**Crystals that contain iodine compared by band gap and density**

Calculations with PBE in VASP 6.6.1 give the band gap and density shown here. The set holds 12 crystals that contain iodine.

| crystal | band gap (eV) | density (g/cm³) |
|---|---|---|
| Na6IClO2 (P4/mmm) | 1.98 | 2.8 |
| Rb5ICl4 (P4/mmm) | 3.86 | 2.9 |
| Na2AsH2I (Pm) | 0.39 | 3.2 |
| Na2SbH2I (Pm) | 0.46 | 3.4 |
| CaCdI2F2 (R-3m) | 2.58 | 3.4 |
| Ca3As4P2I4 (P3m1) | 0.00 | 3.5 |
| Na2BiH2I (Pm) | 0.37 | 4.2 |
| Zn3Ge3P4I4 (Imm2) | 0.00 | 4.6 |
| NaCuI2 (P4/mmm) | 0.00 | 5.0 |
| MnTl2CoI6 (P-3m1) | 0.00 | 5.7 |
| NaPb2Se6I (Fm-3m) | 0.00 | 5.8 |
| Bi4AsTe4I (C2/m) | 0.15 | 7.2 |

Look at band gap and density side by side. A larger band gap usually comes with a lower density. Not every crystal fits. Bi4AsTe4I has a larger band gap than Ca3As4P2I4 (0.15 eV against 0.00 eV), but a higher density (7.2 g/cm³ against 3.5 g/cm³). Compare the two ends. Bi4AsTe4I shows the highest density, 7.2 g/cm³. Na6IClO2 shows the lowest density, 2.8 g/cm³.

Calculations of this kind do not show whether all of these crystals can be made. Some exist only on paper.